## Table of band gap and maximum atomic spin moment for crystals that contain fluorine

Calculations with r2SCAN in the unnamed plane-wave code gave band gap and maximum atomic spin moment for 12 crystals that contain fluorine. The table collects the results. The structures used here come from an earlier relaxation with PBEsol. The mean atomic mass is not a calculated result. It follows from the formula.

| crystal | structure | band gap (eV) | max. spin moment of an atom (μB) | mean atomic mass (u) |
|---|---|---|---|---|
| Cs3VCr2F12 | Amm2 | 0.000 | 2.3 | 43.4 |
| SmYO2F2 | R3m | 0.000 | 4.9 | 51.5 |
| VNF | Cmmm | 0.000 | 1.2 | 28.0 |
| Cs3Mn2CrF12 | Amm2 | 0.000 | 3.3 | 43.8 |
| V6O7F5 | C2 | 0.000 | 1.6 | 28.5 |
| VNiI2F | P2/m | 0.204 | 2.1 | 76.5 |
| Rb3CeF6 | Fm-3m | 0.529 | 0.9 | 51.1 |
| MnNiF4 | Cmmm | 1.708 | 4.1 | 31.6 |
| CsCrF4 | P-62m | 2.141 | 2.3 | 43.5 |
| CrF3 | R-3c | 2.358 | 2.4 | 27.2 |
| K2MnF4 | I4/mmm | 3.003 | 4.2 | 29.9 |
| Na2AlNiF7 | Imma | 3.354 | 1.7 | 24.1 |

The maximum atomic spin moment does not follow the mean atomic mass in any clear way here.